This table gives calculated lattice parameter a and formation energy of 14 crystals of space group P-62m that contain phosphorus. The calculations were done with MACE-MPA-0 in MACE 0.3.16. The mean atomic masses were not computed but derived from the formulas.

| crystal | a (Å) | formation energy (eV/atom) | mean atomic mass (u) |
|---|---|---|---|
| BaNaP | 7.96 | −0.79 | 63.76 |
| BaLiP | 7.63 | −0.84 | 58.41 |
| TaGaP | 6.96 | −0.31 | 93.88 |
| MnAuP | 6.94 | 0.06 | 94.29 |
| MnAgP | 6.78 | 0.11 | 64.59 |
| Ni6Sn2P | 6.53 | −0.27 | 68.95 |
| ZrRuP | 6.49 | −1.12 | 74.42 |
| HfRuP | 6.45 | −1.09 | 103.51 |
| MnPtP | 6.35 | −0.43 | 93.66 |
| TiRuP | 6.23 | −1.03 | 59.97 |
| Ni6Ge2P | 6.13 | −0.40 | 58.71 |
| Ni2P | 5.86 | −0.49 | 49.45 |
| Ta6As5P | 5.85 | −0.55 | 124.27 |
| MnNiP | 5.83 | −0.58 | 48.20 |

MnAgP has the highest formation energy in the table (0.11 eV/atom), and ZrRuP has the lowest formation energy (−1.12 eV/atom). Compared crystal by crystal, lattice parameter a and formation energy follow no recognizable pattern. The lattice parameter a hardly separates Ni6Sn2P (6.53 Å) from ZrRuP (6.49 Å), while the formation energy does, with −0.27 eV/atom against −1.12 eV/atom.